Calculated volume per atom and density for 17 elemental crystals are tabulated here. Method: PBE, program: unnamed code.

| crystal | volume per atom (Å³) | density (g/cm³) |
|---|---|---|
| K (P4/mmm) | 84.5 | 0.8 |
| Na (R-3m) | 38.0 | 1.0 |
| Gd (fcc) | 32.9 | 7.9 |
| Y (P6_3/mmc) | 32.6 | 4.5 |
| Te (hcp) | 31.4 | 6.7 |
| In (P4/nmm) | 28.1 | 6.8 |
| Si (P6_122) | 23.5 | 2.0 |
| Hf (R-3m) | 22.5 | 13.2 |
| Al (C2/c) | 16.9 | 2.7 |
| Tc (fcc) | 14.5 | 11.1 |
| Tc (hcp) | 14.4 | 11.2 |
| Os (P4/nmm) | 14.3 | 22.0 |
| Cr (Fddd) | 11.8 | 7.3 |
| C (P2_1/m) | 11.3 | 1.8 |
| B (Imm2) | 9.0 | 2.0 |
| B (P4_322) | 8.3 | 2.2 |
| Be (P-1) | 7.9 | 1.9 |

Knowing the volume per atom of a crystal here says little about its density. For density in g/cm³, take 1.6605 times the ratio of mean atomic mass (u) to volume per atom (Å³). For Tc (fcc) and Os the volume per atom is close, 14.5 Å³ against 14.3 Å³, while the density clearly differs, 11.1 g/cm³ against 22.0 g/cm³.

Densities here are likely slightly low, since PBE usually overestimates volumes a little.